# Table of calculated Fermi velocities: crystals of the WC type that contain platinum

The table lists the Fermi velocities of 6 crystals of the WC type that contain platinum, calculated with PBE in FLEUR. All calculations use structures relaxed beforehand with PBEsol. Unlike the other columns, the mean atomic mass requires no calculation beyond the formula.

```
crystal  mean atomic mass (u)  mean Fermi velocity (×10⁵ m/s)
AuPt                    196.0                           7.370
PtIr                    193.7                           3.380
AgPt                    151.5                           8.785
ZnPt                    130.2                           7.181
CoPt                    127.0                           3.784
LiPt                    101.0                           8.696
```

Across these crystals, knowing the mean atomic mass tells little about the Fermi velocity. A close match in mean atomic mass (196.0 u for AuPt, 193.7 u for PtIr) comes with a clear difference in Fermi velocity (7.370 ×10⁵ m/s for AuPt, 3.380 ×10⁵ m/s for PtIr). Of all entries, AgPt reaches the highest Fermi velocity (8.785 ×10⁵ m/s), while PtIr shows the lowest (3.380 ×10⁵ m/s).